# Results for point defects in crystals that contain titanium: defect formation energy and gap between filled and empty levels

The table lists the defect formation energy and gap between filled and empty levels of 13 point defects in crystals that contain titanium, all calculated with PBEsol in the unnamed code.

```
crystal,crystal structure,defect,defect formation energy (eV),gap between filled and empty levels (eV)
TiO2,Imma,"O interstitial, +3% biaxial strain in the (100) plane, cell of 31 atoms",5.641,2.4
ZrTiPb2O6,Cm,"Pb vacancy (site 1 of 2), cell of 29 atoms",4.511,0.0
ZrHf2TiO8,I-4,"Hf-on-Ti antisite, cell of 48 atoms",-0.908,3.4
BaSrTi2O6,R3m,"Sr vacancy, cell of 39 atoms",8.870,0.0
Ti2AlCuO6,R3,"Li interstitial, cell of 41 atoms",0.058,0.0
Ti3GeO8,C2/m,"O vacancy (site 1 of 3), cell of 47 atoms",3.942,1.1
Sc2TiSiO7,Cm,"Cu interstitial, cell of 34 atoms",3.299,0.0
Mg4HfTiO8,C2/m,"O vacancy (next to 1 Hf and 3 Mg), cell of 27 atoms",6.461,0.2
ZrHfTi2O8,Pm,"O vacancy (site 3 of 8), cell of 23 atoms",5.986,0.4
Ti2CoNiO6,R3,"Co-on-Ti antisite (site 1 of 2), cell of 40 atoms",6.129,0.0
Ti2Pt2SiGe,R3m,"Si vacancy, cell of 23 atoms",4.295,0.0
Y2Ti2O7,Fd-3m,"Li interstitial, cell of 45 atoms",0.207,0.3
Ti2SiGeO8,C2,"O vacancy (site 2 of 4), cell of 23 atoms",5.499,2.7
```

We find no clear link between the defect formation energy and the gap between filled and empty levels for this set of crystals. Defect energies are given for neutral defects, with atoms exchanged with the pure elements.